### A table of maximum atomic spin moment and formation energy for crystals of four elements

Below you will find 15 crystals of four elements, together with their maximum atomic spin moment and formation energy. These numbers were calculated using VASP 6.6.1 and PBE+D3(BJ). The mean atomic mass in the table is not a result of the calculations. It follows directly from the chemical formula.

| crystal | max. spin moment of an atom (μB) | mean atomic mass (u) | formation energy (eV/atom) |
|---|---|---|---|
| TaReSe3S (P3m1) | 0.24 | 106.02 | -0.526 |
| ZrTiBr3Cl3 (P31m) | 0.32 | 60.64 | -1.666 |
| NbVSn2S8 (P2/m) | 1.42 | 53.15 | -0.722 |
| VWSe3S (P3m1) | 0.83 | 83.96 | -0.714 |
| VWMo2S8 (P-6m2) | 0.73 | 56.93 | -0.988 |
| VSbAs2I2 (P-6m2) | 0.99 | 96.06 | -0.094 |
| VGaSe2S2 (P-6m2) | 0.94 | 57.12 | -0.419 |
| Re4Te3Se2S3 (P3m1) | 0.46 | 115.15 | -0.075 |
| V2WMoS8 (P3m1) | 0.72 | 53.18 | -0.984 |
| V2Pt2TeS7 (P3m1) | 0.58 | 70.34 | -0.426 |
| VInAs2I2 (Cm) | 0.87 | 94.90 | -0.236 |
| VPtSe3S (Pm) | 1.08 | 85.83 | -0.518 |
| ZrHf2VS8 (P-3m1) | 1.17 | 62.97 | -1.453 |
| Ti2ReWS8 (P-6m2) | 0.39 | 60.19 | -0.967 |
| VPtTe2Se2 (Cm) | 1.04 | 109.86 | -0.416 |

Of the crystals in the table, Re4Te3Se2S3 has the highest formation energy, at -0.075 eV/atom, and ZrTiBr3Cl3 has the lowest, at -1.666 eV/atom. The mean atomic mass and the formation energy tend to rise together in this table, although not without exception. Not every pair follows this. The formation energy of ZrTiBr3Cl3 (-1.666 eV/atom) is lower than that of NbVSn2S8 (-0.722 eV/atom), even though ZrTiBr3Cl3 has a higher mean atomic mass, 60.64 u against 53.15 u. We see this again for VWSe3S and VGaSe2S2. Here VWSe3S has the higher mean atomic mass, 83.96 u compared with 57.12 u for VGaSe2S2. Even so, its formation energy is lower, at -0.714 eV/atom as opposed to -0.419 eV/atom. The 3 crystals that contain tellurium have a mean formation energy of -0.306 eV/atom, while the rest have a mean of -0.774 eV/atom. Compare ZrTiBr3Cl3 with Ti2ReWS8. Their mean atomic mass is almost identical, at 60.64 u and 60.19 u, yet the formation energy is -1.666 eV/atom for ZrTiBr3Cl3 and -0.967 eV/atom for Ti2ReWS8.